**Results for crystals of two elements, net spin moments per atom**

Here are calculated values for 13 crystals of two elements, covering net spin moments per atom, obtained with r2SCAN+rVV10 using VASP 6.6.1. The geometries used here come from an earlier relaxation with PBEsol. The mean atomic mass is included for reference and follows from the formula, not from any calculation.

| crystal | structure | net moment per atom (μB) | mean atomic mass (u) |
|---|---|---|---|
| VBe12 | I4/mmm | 0.0 | 12.24 |
| CrB2 | P6/mmm | 0.6 | 24.54 |
| Fe2O3 | R-3c | 1.3 | 31.94 |
| FeNi | WC type | 1.7 | 57.27 |
| SrNi5 | P6/mmm | 0.4 | 63.51 |
| NbFe2 | cubic Laves | 1.3 | 68.20 |
| Co3Pd | Imm2 | 1.5 | 70.80 |
| Cu2Ru | antifluorite | 0.6 | 76.05 |
| CoRu | R-3m | 1.2 | 80.00 |
| NiAg | Cmmm | 0.2 | 83.28 |
| Fe3Pt | Cu3Au type | 2.3 | 90.65 |
| Ni2Au | Immm | 0.4 | 104.79 |
| CoIr | P4/mmm | 0.8 | 125.58 |

Comparing the net spin moment per atom with the mean atomic mass row by row, no consistent pattern shows up. Fe3Pt has the largest net spin moment per atom in the table at 2.3 μB, while VBe12 has the smallest at 0.0 μB. For the 4 crystals that contain iron, the mean net spin moment per atom is 1.6 μB. The rest of the table averages 0.6 μB.